## Point defects in crystals that contain silicon: defect formation energy and maximum shift of a host atom

I ran 11 point defects in crystals that contain silicon through VASP at the r2SCAN level. The table gives their defect formation energy and maximum shift of a host atom.

| crystal | crystal structure | defect | defect formation energy (eV) | max. shift of a host atom (Å) |
|---|---|---|---|---|
| Si4SnC | Imm2 | Sn vacancy, cell of 29 atoms | 0.8 | 0.590 |
| CdSi2SnO6 | C2/c | Sn-on-Cd antisite, cell of 40 atoms | 1.0 | 0.464 |
| BaPtSi3 | I4mm | Ba vacancy, cell of 24 atoms | 3.6 | 0.319 |
| Mg4SiGeO8 | P3m1 | O vacancy (site 1 of 4), cell of 27 atoms | 4.4 | 0.216 |
| Si3N4 | P6_3/m | Si vacancy, cell of 41 atoms | 9.0 | 0.210 |
| CoNiPdSi6 | P3m1 | Pd-on-Ni antisite, cell of 36 atoms | 0.7 | 0.170 |
| NaAlSi | P4/nmm | Na-on-Al antisite, cell of 24 atoms | 1.6 | 0.168 |
| ZrHf2TiSi8 | C222 | Si vacancy (next to 2 Hf, 9 Si, 1 Ti and 2 Zr), cell of 23 atoms | 2.1 | 0.138 |
| NbW2Si5Ge | Cm | Si vacancy (site 5 of 5), cell of 26 atoms | 2.9 | 0.117 |
| ZrSiS | P4/nmm | S-on-Si antisite, cell of 24 atoms | 0.3 | 0.082 |
| W3MoSi8 | P2/m | W vacancy (site 1 of 2), cell of 23 atoms | 3.5 | 0.074 |

Defect formation energy and maximum shift of a host atom don't seem related here. Neither one tells you much about the other. For maximum shift of a host atom, the Sn vacancy in Si4SnC is at the top with 0.590 Å. The W vacancy in W3MoSi8 is at the bottom with 0.074 Å. The defect energies assume neutral defects. Atoms are exchanged with the pure elements.